The following table gives formation energy, volume per atom and density for 14 crystals of space group Fmm2, as calculated by SIESTA 5.4.2 at the PBE level.

<table>
<tr><th>crystal</th><th>formation energy (eV/atom)</th><th>volume per atom (Å³)</th><th>density (g/cm³)</th></tr>
<tr><td>Si3CO8</td><td>−2.11</td><td>16.01</td><td>1.94</td></tr>
<tr><td>Si3GeO8</td><td>−2.30</td><td>19.12</td><td>2.06</td></tr>
<tr><td>Na3SbSe2S2</td><td>−0.79</td><td>26.19</td><td>3.27</td></tr>
<tr><td>Al2GaIn5P8</td><td>−0.35</td><td>24.57</td><td>3.99</td></tr>
<tr><td>Mg2Zn2Te3Se</td><td>−0.69</td><td>30.78</td><td>4.32</td></tr>
<tr><td>Mg2Cd2Te3Se</td><td>−0.70</td><td>33.81</td><td>4.51</td></tr>
<tr><td>Ga4In4SbAs5P2</td><td>−0.26</td><td>26.92</td><td>5.00</td></tr>
<tr><td>AlGa3As2N2</td><td>−0.30</td><td>17.17</td><td>5.00</td></tr>
<tr><td>Ti2TaNbAl8Ni4</td><td>−0.31</td><td>14.66</td><td>5.80</td></tr>
<tr><td>BaZrHfSnO6</td><td>−3.05</td><td>14.91</td><td>6.92</td></tr>
<tr><td>CuPd5As2P2</td><td>−0.13</td><td>18.51</td><td>7.24</td></tr>
<tr><td>CdRh2Ge3</td><td>−0.25</td><td>17.21</td><td>8.62</td></tr>
<tr><td>Li6Zn2Ir6GeSn</td><td>−0.22</td><td>14.16</td><td>11.12</td></tr>
<tr><td>NbWMo</td><td>−0.06</td><td>16.65</td><td>12.39</td></tr>
</table>

The largest value of formation energy belongs to NbWMo (−0.06 eV/atom), the smallest to BaZrHfSnO6 (−3.05 eV/atom). Formation energy and density tend to rise together across the table.

One exception: formation energy is −0.35 eV/atom for Al2GaIn5P8 and −3.05 eV/atom for BaZrHfSnO6, while density is 3.99 g/cm³ for Al2GaIn5P8 and 6.92 g/cm³ for BaZrHfSnO6, so the density of Al2GaIn5P8 is lower despite its higher formation energy. Mean formation energy: −2.49 eV/atom for the 3 crystals that contain oxygen, −0.37 eV/atom for the rest.